This data set lists the defect formation energy and density of states near the Fermi level of 10 point defects in crystals that contain zirconium, all calculated with PBEsol in VASP 6.6.1.

\begin{tabular}{lrrrr}
\hline
crystal & crystal structure & defect & defect formation energy (eV) & DOS within 0.4 eV of the Fermi level (states/eV per atom) \\
\hline
ZrHf2MoPb2 & Immm & Zr vacancy, cell of 35 atoms & 2.55 & 0.635 \\
ZrTiSi2 & Pmc2\_1 & Zr-on-Ti antisite, cell of 32 atoms & -0.39 & 0.358 \\
Zr2Ir & I4/mcm & Zr-on-Ir antisite, cell of 24 atoms & 1.09 & 1.170 \\
ZrHfC2 & R-3m & Hf vacancy, cell of 31 atoms & 10.00 & 0.291 \\
Zr4CN & Cmmm & N-on-C antisite, cell of 24 atoms & -2.30 & 0.573 \\
ZrTa2Nb3N6 & Cm & Zr-on-Ta antisite (site 1 of 2), cell of 36 atoms & -1.10 & 0.289 \\
Zr3Sn & Fm-3m & Sn-on-Zr antisite (next to 8 Zr), cell of 32 atoms & -0.82 & 1.054 \\
ZrRuP & P-62m & P-on-Ru antisite, cell of 27 atoms & 1.03 & 0.488 \\
SrZrNi4P4 & C2/m & Ni-on-P antisite (site 1 of 2), cell of 30 atoms & 1.67 & 0.471 \\
Zr2AlN & P6\_3/mmc & Al-on-N antisite, cell of 32 atoms & 7.58 & 0.402 \\
\hline
\end{tabular}

Comparing the defect formation energy with the density of states near the Fermi level across the table, no clear pattern appears. Of all crystals in the table, the Zr-on-Ir antisite in Zr2Ir has the highest density of states near the Fermi level (1.170 states/eV per atom) and the Zr-on-Ta antisite in ZrTa2Nb3N6 the lowest (0.289 states/eV per atom). For all defects, the charge is zero and the energy is based on exchanging atoms with the pure elements.